### Outward shift of the neighbours, density of states near the Fermi level and defect formation energy calculated for point defects in crystals that contain tellurium

We report here the outward shift of the neighbours, density of states near the Fermi level and defect formation energy of 10 point defects in crystals that contain tellurium, as calculated at the rVV10 level in the unnamed code.

```
crystal     crystal structure                                                    defect  mean outward shift of neighbours (Å)  DOS within 0.4 eV of the Fermi level (states/eV per atom)  defect formation energy (eV)
ZrMoTe4                P2_1/m                              Zr vacancy, cell of 23 atoms                                 -0.08                                                       0.57                          3.79
ReMo3TeS7                P3m1         Re-on-Mo antisite (site 1 of 3), cell of 36 atoms                                 -0.02                                                       0.40                          1.81
GaAuSb2Te5               P3m1                              Au vacancy, cell of 35 atoms                                  0.02                                                       0.45                          0.31
W2Mo2Te7Se                 Pm  W vacancy (next to 1 Se, 5 Te and 2 W), cell of 23 atoms                                  0.03                                                       0.48                          1.06
WMoTe4                     Pm                 W vacancy (site 1 of 2), cell of 23 atoms                                  0.05                                                       0.50                          1.37
Pt5Te2Se8               P-3m1                Pt vacancy (site 2 of 3), cell of 44 atoms                                  0.05                                                       0.34                          1.78
Zr3PtTe4S4                 Pm                 S vacancy (site 3 of 4), cell of 23 atoms                                  0.06                                                       0.38                          3.89
GaGe2SbTe5               P3m1        Sb-on-Te antisite (next to 3 Ga), cell of 36 atoms                                  0.15                                                       0.26                          0.55
Hf2Te3S                  C2/m                Hf vacancy (8-fold site), cell of 35 atoms                                  0.26                                                       0.32                          4.05
Hf5Te3Se7                P3m1                Te vacancy (site 3 of 3), cell of 44 atoms                                  0.29                                                       0.32                          2.57
```

- Crystals with a larger outward shift of the neighbours generally have a lower density of states near the Fermi level.
- The comparison of the W vacancy in WMoTe4 with the Re-on-Mo antisite in ReMo3TeS7 runs counter to this trend. Although the W vacancy in WMoTe4 has the larger outward shift of the neighbours of the two (0.05 Å against -0.02 Å), its density of states near the Fermi level is higher (0.50 states/eV per atom against 0.40 states/eV per atom).
- The 4 crystals that contain molybdenum have a mean density of states near the Fermi level of 0.49 states/eV per atom, compared with 0.35 states/eV per atom for the remainder.
- The highest density of states near the Fermi level in the table is that of the Zr vacancy in ZrMoTe4 (0.57 states/eV per atom), and the lowest is that of the Sb-on-Te antisite in GaGe2SbTe5 (0.26 states/eV per atom).

All defects are treated in the neutral charge state, with the elemental phases as the reservoirs for added or removed atoms.